### Crystals of space group I4/mmm, calculated longitudinal speed of sound, elastic constant C44 and Young's modulus

The table lists 19 crystals of space group I4/mmm with their longitudinal speed of sound, elastic constant C44 and Young's modulus, calculated with PET-OMAD-S in UPET 0.3.1.

| crystal | longitudinal speed of sound (km/s) | C44 (GPa) | Young's modulus (GPa) |
|---|---|---|---|
| Al2Os | 5.926 | 167 | 293.8 |
| ZrHf2C3 | 6.269 | 119 | 369.2 |
| SrZn2Ag2 | 3.366 | 22 | 41.7 |
| TaNb2C3 | 6.901 | 112 | 375.9 |
| Sn4PbS5 | 4.001 | 11 | 65.9 |
| KRh2P2 | 4.452 | 24 | 90.4 |
| Sc2PC2 | 7.792 | 41 | 175.3 |
| TiAl3 | 7.835 | 90 | 194.5 |
| TiIr3 | 5.420 | 216 | 451.0 |
| BaCu2Se2 | 3.668 | 21 | 62.9 |
| BaO2 | 4.712 | 29 | 100.2 |
| Lu3InN4 | 5.056 | 144 | 280.4 |
| ZnPb3Se2S2 | 3.321 | 11 | 58.3 |
| ZrPt2Si2 | 4.794 | 68 | 151.4 |
| Ba2Sb | 2.871 | 11 | 36.3 |
| SrPd2P2 | 5.125 | 65 | 138.5 |
| Nb8In | 4.471 | 26 | 70.9 |
| Ba2HfSe4 | 3.726 | 17 | 63.2 |
| ZnSn4Te5 | 3.298 | 10 | 54.1 |

The Young's modulus and the elastic constant C44 tend to increase together. An exception is Sn4PbS5: its Young's modulus is higher than that of SrZn2Ag2 (65.9 GPa against 41.7 GPa), yet its elastic constant C44 is lower (11 GPa against 22 GPa). Of all entries, the elastic constant C44 is highest for TiIr3, at 216 GPa, and lowest for ZnSn4Te5, at 10 GPa. Mean elastic constant C44: 14 GPa for the 3 crystals that contain zinc, 73 GPa for all others.